**Calculated band gaps of crystals that contain bromine**

We calculated the band gaps of 14 crystals that contain bromine. The method was LDA, and the program was FLEUR MaX-R8.1. Before these calculations, all structures had been relaxed with PBE. The mean atomic mass needs no calculation. The formula fixes it.

```
crystal	structure	mean atomic mass (u)	band gap (eV)
Rb2Pb2H5Br	P4/mmm	67	0.00
Ti2PBr	P-6m2	52	0.00
K5Br2N	P4/mmm	46	0.00
Ti4P2IBr	P-6m2	58	0.00
BaPbAsBr	Pmm2	125	0.16
NaSnIBr2	P4/mmm	86	0.19
AgBr	rock salt	94	0.38
RbSnBr3	cubic perovskite	89	0.52
CsRb2Sn3Br9	P-3m1	92	0.55
Cs2RbSn3Br9	P-3m1	95	0.55
RbAgBr2	P-3m1	88	1.85
CsRb2KI2Br2	I-4m2	95	3.45
CsRbK2I2Br2	I-4m2	89	3.45
CsBr	CsCl type	106	3.86
```

Of the crystals here, 5 contain caesium. For them the mean band gap is 2.37 eV, against 0.34 eV for the others. The table shows a trend. When the band gap is larger, the mean atomic mass is mostly higher too. Compare CsRbK2I2Br2 and BaPbAsBr: band gap 3.45 eV and 0.16 eV, mean atomic mass 89 u and 125 u. Here the crystal with the larger band gap has the lower mean atomic mass, against the trend. Compare RbAgBr2 with AgBr as well. Their band gaps are 1.85 eV and 0.38 eV, so the band gap of RbAgBr2 is larger. Their mean atomic masses are 88 u and 94 u. The mean atomic mass of RbAgBr2 is thus lower, which again goes against the trend.